Computed band gaps of selected crystals that contain silicon

For 10 crystals that contain silicon, the band gaps were calculated with LAK, using VASP, and are listed in the table. All geometries had been relaxed with PBE prior to the calculations reported here. The column for mean atomic mass needs no calculation, since the formula determines it.

```
crystal    structure  band gap (eV)  mean atomic mass (u)
Si3GeO8           P3            5.1                 23.74
ZrSi7C8         P3m1            1.3                 23.99
Si2GeN4       P2_1/m            4.4                 26.40
Y2SiGeO7          Cm            5.0                 35.50
HfSi2GeO8      I-4m2            2.1                 36.27
Ni4Si3Ge          Pm            0.0                 48.96
Ni3PdSi2       P-3m1            0.0                 56.44
WSiC2         P6_3mc            0.0                 58.99
TiPtSi          Pnma            0.0                 90.34
HfSiGe          F222            0.0                 93.07
```

In most cases, a crystal whose band gap is larger has a lower mean atomic mass. For Y2SiGeO7 and ZrSi7C8, the relation is reversed. The band gap of Y2SiGeO7 is larger (5.0 eV against 1.3 eV), but its mean atomic mass is higher (35.50 u against 23.99 u). The mean band gap is 4.1 eV among the 3 crystals that contain oxygen and 0.8 eV among those that do not.